# Outward shift of the neighbours, maximum shift of a host atom and defect formation energy of point defects in crystals that contain rhenium

I ran PET-OMat-S calculations in UPET for 11 point defects in crystals that contain rhenium and collected their outward shift of the neighbours, maximum shift of a host atom and defect formation energy in the table below.

```
crystal,crystal structure,defect,mean outward shift of neighbours (Å),max. shift of a host atom (Å),defect formation energy (eV)
ReMoS4,–,"S vacancy (next to 2 Mo and 1 Re), sheet, cell of 35 atoms",0.1,0.17,1.5
ReSeS,F-43m,"Re vacancy, cell of 23 atoms",0.0,0.17,3.1
TiReSi,P-62m,"Si vacancy (6-fold site), cell of 26 atoms",-0.1,0.14,3.5
ZrReSi,P-62m,"Re vacancy, cell of 26 atoms",0.0,0.13,2.0
ZrRe2,P6_3/mmc,"Zr vacancy, cell of 35 atoms",0.0,0.13,3.4
LuAlNiRe,F-43m,"Al vacancy, cell of 31 atoms",0.1,0.12,4.6
NbReSi,P-62m,"Si vacancy (9-fold site), cell of 26 atoms",-0.1,0.10,2.5
ReTeS,F-43m,"Te vacancy, cell of 23 atoms",0.1,0.10,2.6
Nb3ReSe8,–,"Se vacancy (site 3 of 4), sheet, cell of 35 atoms",0.0,0.09,2.6
NbRe3Te4S4,R3m,"Te vacancy (next to 3 Re), cell of 23 atoms",0.0,0.06,2.8
RuReB4,P-6m2,"Re vacancy, cell of 23 atoms",0.0,0.03,5.9
```

Crystals that contain niobium (3 of them) average 0.08 Å in maximum shift of a host atom, while the remaining ones average 0.12 Å. Knowing the maximum shift of a host atom of a crystal in this set tells me little about its defect formation energy.

I treat the defects as neutral, with energies for exchanging atoms with the pure elements.